The values of density of states near the Fermi level and density in the table come from PBE calculations in CP2K on 13 crystals that contain palladium.

```
crystal	structure	DOS within 0.2 eV of the Fermi level (states/eV per atom)	density (g/cm³)
K2PdF4	I4/mmm	0.2	3.408
PdSi	P4/nmm	0.3	7.649
CoPd3Si3Ge	Pm	0.3	7.566
NiPd3Si4	R3	0.4	7.307
Pd2PtRuSi4	Pm	0.4	8.702
HgPdPb4	I422	0.4	11.490
AuPdSn8	C222	0.4	7.929
PdRu3Si3Ge	Pm	0.5	8.174
TiAgPdSi	F-43m	0.7	7.734
Zr2NiPd	P4/mmm	1.2	8.098
Cu3Pd7	C2	1.3	10.624
Pd2Ir	Cmmm	1.5	14.906
AuPd4	R-3m	1.8	12.968
```

At 14.906 g/cm³, the density of Pd2Ir exceeds that of every other crystal here, and at 3.408 g/cm³, the density of K2PdF4 falls below all the rest. Crystals with a higher density mostly have a higher density of states near the Fermi level as well. An exception is HgPdPb4, whose density of 11.490 g/cm³ is higher than that of Zr2NiPd (8.098 g/cm³), while its density of states near the Fermi level, 0.4 states/eV per atom, is lower than that of Zr2NiPd, 1.2 states/eV per atom. The density barely separates PdRu3Si3Ge (8.174 g/cm³) from Zr2NiPd (8.098 g/cm³), yet their density of states near the Fermi level differs clearly, at 0.5 states/eV per atom and 1.2 states/eV per atom.